## Crystals of four elements, band gaps

The following 9 crystals of four elements are listed with their band gaps, as calculated in GPAW with r2SCAN. All crystal structures come from a prior relaxation with PBEsol. Mean atomic mass is fixed by the formula and is not a calculated quantity.

```
crystal     structure  mean atomic mass (u)  band gap (eV)
AlInCu2O4        P2/m                 41.61            1.4
Li2Zn2AsP       P-4m2                 41.76            1.3
La2ScAlO6      P4/mmm                 44.58            3.5
Al4SbAs2P        Pmm2                 51.31            1.2
YAgSO            P3m1                 61.21            1.2
AlGa5As5P        P3m1                 65.10            1.1
Cs2CdSnCl6     P4/mmm                 70.96            0.4
GaSb2AsP2        P3m1                 75.02            0.0
ZrHf2B2C         P3m1                 80.31            0.0
```

The 3 crystals that contain oxygen have a mean band gap of 2.0 eV, the others one of 0.7 eV. In most cases, the larger the band gap, the lower the mean atomic mass. La2ScAlO6 and AlInCu2O4 depart from this. The band gap of La2ScAlO6 is larger (3.5 eV against 1.4 eV), but its mean atomic mass is higher (44.58 u against 41.61 u).